This table covers 11 point defects in crystals that contain sulfur. Listed are maximum gap near the Fermi level and distance to the site's neighbours, calculated at the r2SCAN+D3(BJ) level with the unnamed plane-wave code.

| crystal | crystal structure | defect | max. gap near the Fermi level (eV) | mean distance to neighbours (Å) |
|---|---|---|---|---|
| SiS2 | P2_1/c | Ge-doped, cell of 36 atoms | 3.282 | 2.221 |
| GaS | R-3m | Te-doped, cell of 52 atoms | 1.988 | 2.597 |
| HfS3 | P2_1/m | Zr-doped, cell of 48 atoms | 1.442 | 2.635 |
| Sc2S3 | Fddd | Se-doped, cell of 40 atoms | 1.271 | 2.664 |
| W2Se3S | P3m1 | Sb-doped, cell of 24 atoms | 0.866 | 2.743 |
| As2S3 | C2/m | Si-doped, cell of 30 atoms | 0.792 | 2.327 |
| MoS2 | R3m | 5.56% As | 0.746 | 2.530 |
| WSeS | P-6m2 | As-doped, cell of 24 atoms | 0.650 | 2.531 |
| In8TeSe6S | R3m | As-doped, cell of 32 atoms | 0.524 | 2.580 |
| MoTeS | R3m | 14.3% As | 0.361 | 2.535 |
| Sb2AsS2 | C2/m | Te-doped, cell of 30 atoms | 0.259 | 2.770 |

Across these crystals, distance to the site's neighbours and maximum gap near the Fermi level vary without a clear connection. A similar distance to the site's neighbours does not mean a similar maximum gap near the Fermi level: Te-doped GaS and As-doped In8TeSe6S have 2.597 Å and 2.580 Å, but 1.988 eV and 0.524 eV.